Using SIESTA at the PBE level, we have calculated the density and volume per atom of 10 crystals that contain nitrogen. The results are collected in the table below. The mean atomic mass requires no calculation, as it is fixed by the chemical formula.

```
crystal            density (g/cm³)  mean atomic mass (u)  volume per atom (Å³)
MgSiN2 (P-6m2)               2.475                 20.10                13.487
Sc5BN6 (P3m1)                3.319                 26.64                13.328
Sn2BrNF4 (Pmmm)              3.766                 50.92                22.448
Ge2N2O (Cmc2_1)              4.427                 37.85                14.199
AlGa2AsN4 (P-4m2)            4.857                 37.17                12.707
GaIn3N4 (P-43m)              6.412                 58.78                15.222
ZrTiNbN3 (Imm2)              6.930                 45.67                10.944
VMo2N3 (P-6m2)               8.134                 47.48                 9.692
TaVN2 (P4/mmm)              10.831                 64.98                 9.962
CrW2MoN4 (P-6m2)            12.111                 71.46                 9.797
```

Of the crystals considered, Sn2BrNF4 has the largest volume per atom, at 22.448 Å³, whereas VMo2N3 has the smallest, at 9.692 Å³. A larger volume per atom is, for the most part, accompanied by a lower density. One exception is GaIn3N4 relative to Sc5BN6. The volume per atom is 15.222 Å³ for GaIn3N4 and 13.328 Å³ for Sc5BN6, but the density of GaIn3N4, 6.412 g/cm³, is higher than the 3.319 g/cm³ of Sc5BN6. The atoms of GaIn3N4 are heavier on average than those of Sc5BN6 (58.78 u against 26.64 u), and this accounts for its greater density in spite of its larger volume per atom. The volume per atom of VMo2N3 (9.692 Å³) is very close to that of CrW2MoN4 (9.797 Å³), whereas their densities are distinctly different, at 8.134 g/cm³ and 12.111 g/cm³ respectively.